# Results for films that contain aluminium: electron affinity and band gap

The table lists the electron affinity and band gap of 9 films that contain aluminium. All values were calculated with PBEsol in VASP 6.6.1. Structures were not relaxed in this step. They had been relaxed beforehand with r2SCAN.

| crystal | crystal structure | film | electron affinity (eV) | band gap (eV) |
|---|---|---|---|---|
| Al2GaInN4(100) | I-4 | 11.3 Å | 4.46 | 0.5 |
| Al2PN(100) | P-4m2 | 16.0 Å | 4.21 | 0.6 |
| Al2GaAs3(010) | Imm2 | 18.3 Å | 4.26 | 0.9 |
| Al2B3As5(100) | C2 | 16.5 Å | 3.71 | 0.9 |
| AlGa2In2Sb5(11-20) | R3m | 4.5 Å | 3.83 | 1.1 |
| Al6SbAs3P2(010) | Cm | 12.1 Å | 3.90 | 1.4 |
| AlBPN(11-20) | P3m1 | 6.3 Å | 3.46 | 1.8 |
| AlBN2(010) | Pmc2_1 | 15.1 Å | 3.13 | 2.2 |
| Y2ScAlO6(11-20) | P-6m2 | 7.1 Å | 1.91 | 3.2 |

The band gap and the electron affinity tend to move in opposite directions. This holds for most entries. Al6SbAs3P2(010) does not fit this pattern when set beside Al2B3As5(100). Its band gap is larger, 1.4 eV against 0.9 eV. Its electron affinity is larger, 3.90 eV against 3.71 eV. Taken together, the 3 crystals that contain gallium average 0.8 eV in band gap. The remaining crystals average 1.7 eV.